For 6 titanium-doped crystals that contain tellurium, the table gives change in volume per atom, substitution energy and distance to the site's neighbours as calculated with r2SCAN+rVV10 in the unnamed code.

\begin{tabular}{lrrrrr}
\hline
crystal & crystal structure & defect & change in volume (\%) & substitution energy (eV) & mean distance to neighbours (Å) \\
\hline
GeBi2Te4 & R-3m & Ti-doped, cell of 28 atoms & -1.464 & -1.024 & 2.89 \\
Ge2Sb2Te5 & P-3m1 & Ti-doped, cell of 36 atoms & -0.421 & -0.911 & 2.82 \\
Mo3Te4 & R-3 & Ti-doped, cell of 28 atoms & 0.044 & -0.773 & 2.86 \\
MoTe2 & P6\_3/mmc & Ti-doped, cell of 24 atoms & 0.595 & -0.616 & 2.72 \\
Mg2AlAgTe4 & I-42m & Ti-doped, cell of 40 atoms & 0.495 & 0.267 & 2.69 \\
MgTe & wurtzite & Ti-doped, cell of 48 atoms & 0.115 & 1.388 & 2.80 \\
\hline
\end{tabular}

As a rule, where the change in volume per atom is larger, the distance to the site's neighbours is smaller. Ti-doped Mo3Te4 and Ti-doped Ge2Sb2Te5 run against this: Ti-doped Mo3Te4 has the larger change in volume per atom (0.044 % against −0.421 %), yet its distance to the site's neighbours is larger (2.86 Å against 2.82 Å). The change in volume per atom ranges from −1.464 % for Ti-doped GeBi2Te4 to 0.595 % for Ti-doped MoTe2. The energies given are for neutral defects whose atoms come from or go to the pure elements.